## Mean nearest-neighbour distance and formation energy of crystals of space group Amm2

In this section we compare 14 crystals of space group Amm2. With PBE+D3(BJ) in the unnamed code, we calculate their mean nearest-neighbour distance and formation energy, which the table lists. The mean atomic mass does not come from the calculations. It follows directly from the chemical formula.

| crystal | mean nearest-neighbour distance (Å) | formation energy (eV/atom) | mean atomic mass (u) |
|---|---|---|---|
| MgHgH3F | 1.8892 | -0.5288 | 41.15 |
| AlCuTe2 | 2.6754 | -0.0575 | 86.43 |
| SrHfTe6 | 3.0626 | -0.6505 | 128.96 |
| AlBN2 | 1.5596 | -0.7579 | 16.45 |
| ZnHgH3F | 1.7064 | -0.2070 | 48.00 |
| KAlTe2 | 2.8370 | -0.4662 | 80.32 |
| Au2IBr | 2.6186 | -0.1226 | 150.19 |
| Au2ICl | 2.5586 | -0.1399 | 139.07 |
| InB5P6 | 1.8968 | 0.2900 | 29.56 |
| B5SbP6 | 1.9041 | 0.4331 | 30.14 |
| LaTbTe6 | 3.1287 | -1.0397 | 132.93 |
| AlB5N6 | 1.4742 | -0.9898 | 13.76 |
| AlB5As6 | 1.9790 | 0.4963 | 44.21 |
| CaHgH3F | 2.0153 | -0.6858 | 43.78 |

- The mean nearest-neighbour distance ranges from 1.4742 Å for AlB5N6 up to 3.1287 Å for LaTbTe6.
- Most crystals follow one pattern here: the higher the mean atomic mass, the larger the mean nearest-neighbour distance.
- Compared with B5SbP6, ZnHgH3F goes against the trend. It has a higher mean atomic mass, 48.00 u instead of 30.14 u, and still its mean nearest-neighbour distance of 1.7064 Å is smaller than the 1.9041 Å of B5SbP6.
- We find a further exception in Au2IBr and SrHfTe6. Although Au2IBr has the higher mean atomic mass (150.19 u for Au2IBr, 128.96 u for SrHfTe6), its mean nearest-neighbour distance of 2.6186 Å is smaller than the 3.0626 Å of SrHfTe6.